Table of mean nearest-neighbour distance, formation energy and bulk modulus for crystals of two elements

Below are 14 crystals of two elements with their mean nearest-neighbour distance, formation energy and bulk modulus. Every value comes from a rev-vdW-DF2 calculation in CP2K.

```
crystal	mean nearest-neighbour distance (Å)	formation energy (eV/atom)	bulk modulus (GPa)
SiC3 (P-4m2)	1.6969	0.398	276
RuS2 (Pa-3)	2.2735	-0.794	180
ZrN (rock salt)	2.2982	-1.962	258
InN (wurtzite)	2.1881	-0.023	123
Sn3N4 (I-43d)	2.0899	0.314	94
ZrC (rock salt)	2.3447	-1.003	235
NbS2 (CdI2 type)	2.4903	-1.176	50
BaSe3 (Cmcm)	2.6459	-1.012	21
InTe (P6_3/mmc)	2.8526	-0.398	21
RuSb2 (Pnnm)	2.6689	-0.091	111
TiS2 (CdI2 type)	2.4234	-1.478	45
RuS2 (P6_3/mmc)	2.3834	-0.324	60
InSe (R3m)	2.6892	-0.497	26
Si3N4 (I-43d)	1.7554	-1.134	247
```

As a rule, though not without exceptions, a higher bulk modulus goes with a smaller mean nearest-neighbour distance in this table. Compare ZrC with Sn3N4: a higher bulk modulus for ZrC (235 GPa against 94 GPa) comes with a larger mean nearest-neighbour distance (2.3447 Å against 2.0899 Å). A mean bulk modulus of 57 GPa holds for the 3 crystals that contain indium, against 143 GPa for the rest.